In the following table, 14 crystals of space group R-3m are compared by their elastic constant C13, elastic constant C44 and volume per atom, as calculated with MACE-MPA-0 in MACE.

| crystal | C13 (GPa) | C44 (GPa) | volume per atom (Å³) |
|---|---|---|---|
| MgGa2N2 | 10 | 20 | 11.92 |
| HfSn3Se4S4 | 13 | 16 | 26.02 |
| BaPbO2 | 29 | 3 | 24.60 |
| AuSbTe2 | 41 | 5 | 28.07 |
| Mn2CdFe4Pb | 60 | 27 | 14.45 |
| CoCuS2 | 61 | 22 | 16.01 |
| Cu3AgO2 | 63 | 2 | 14.54 |
| Mg4SnO5 | 67 | 27 | 10.91 |
| Y3In2N5 | 76 | 69 | 14.07 |
| Al2Cu3Rh3 | 98 | 17 | 13.61 |
| ScAl3Cu2O8 | 100 | 56 | 10.29 |
| Fe2Ni2Pt | 121 | 62 | 12.72 |
| FeRuSi4 | 132 | 65 | 14.19 |
| ScNbC2 | 133 | 145 | 11.97 |

Crystals with a higher elastic constant C13 generally have a higher elastic constant C44 as well. Against this tendency, the elastic constant C44 of Cu3AgO2 is lower than that of MgGa2N2, 2 GPa as opposed to 20 GPa, even though Cu3AgO2 has the higher elastic constant C13 of the two (63 GPa as opposed to 10 GPa).

Among these crystals, ScNbC2 shows the highest elastic constant C13 (133 GPa), while MgGa2N2 shows the lowest (10 GPa). With almost equal elastic constant C13 values of 132 GPa and 133 GPa, FeRuSi4 and ScNbC2 nevertheless show distinctly different elastic constant C44 values, 65 GPa and 145 GPa.